Calculated gap between filled and empty levels and defect formation energy for point defects in crystals that contain sulfur

Below are the gap between filled and empty levels and defect formation energy of 15 point defects in crystals that contain sulfur. Each value comes from a PBEsol calculation carried out in Quantum ESPRESSO.

<table>
<tr><th>crystal</th><th>crystal structure</th><th>defect</th><th>gap between filled and empty levels (eV)</th><th>defect formation energy (eV)</th></tr>
<tr><td>LiYS2</td><td>R-3m</td><td>Y interstitial, cell of 29 atoms</td><td>0.000</td><td>−0.89</td></tr>
<tr><td>Cd6Te3Se2S</td><td>P3m1</td><td>Se-on-Te antisite (site 3 of 3), cell of 36 atoms</td><td>0.059</td><td>−0.46</td></tr>
<tr><td>SrMg2CS</td><td>P3m1</td><td>S interstitial, cell of 31 atoms</td><td>0.967</td><td>−0.40</td></tr>
<tr><td>Cd2SeS</td><td>P3m1</td><td>S-on-Se antisite (site 2 of 2), cell of 32 atoms</td><td>0.619</td><td>−0.16</td></tr>
<tr><td>Ag2S</td><td>Cmcm</td><td>Ag interstitial, −1% biaxial strain in the (001) plane, cell of 25 atoms</td><td>0.000</td><td>0.80</td></tr>
<tr><td>Hg3TeS2</td><td>P3m1</td><td>Hg-on-Te antisite, cell of 24 atoms</td><td>0.000</td><td>1.17</td></tr>
<tr><td>MnS</td><td>R-3m</td><td>B interstitial, cell of 29 atoms</td><td>0.031</td><td>2.24</td></tr>
<tr><td>Pb2SeS</td><td>R-3m</td><td>Pb-on-Se antisite, cell of 28 atoms</td><td>0.000</td><td>2.91</td></tr>
<tr><td>AlTlSeS</td><td>R3m</td><td>Al-on-Se antisite, cell of 28 atoms</td><td>0.000</td><td>3.04</td></tr>
<tr><td>LaAgSO</td><td>P4/nmm</td><td>Ag-on-S antisite, cell of 32 atoms</td><td>0.000</td><td>3.27</td></tr>
<tr><td>Sc2AlGaS6</td><td>R3</td><td>Ga-on-Sc antisite (site 1 of 2), cell of 30 atoms</td><td>1.257</td><td>3.42</td></tr>
<tr><td>Zn5Se2S3</td><td>R3m</td><td>Zn vacancy (site 4 of 5), cell of 29 atoms</td><td>0.000</td><td>3.79</td></tr>
<tr><td>MgZn3S4</td><td>P3m1</td><td>S vacancy (site 1 of 4), +1% biaxial strain in the (0001) plane, cell of 31 atoms</td><td>1.620</td><td>3.81</td></tr>
<tr><td>Zr2SiGeS2</td><td>P-4m2</td><td>Ge interstitial, cell of 25 atoms</td><td>0.000</td><td>6.19</td></tr>
<tr><td>HfS2</td><td>–</td><td>S-on-Hf antisite, sheet, cell of 36 atoms</td><td>1.140</td><td>6.54</td></tr>
</table>

Of the crystals in the table, the S-on-Hf antisite in HfS2 has the highest defect formation energy, at 6.54 eV, while the Y interstitial in LiYS2 has the lowest, at −0.89 eV. Sorting the crystals by gap between filled and empty levels leaves their defect formation energy without any recognisable pattern. The defect energies are for neutral defects, with atoms exchanged with the pure elements.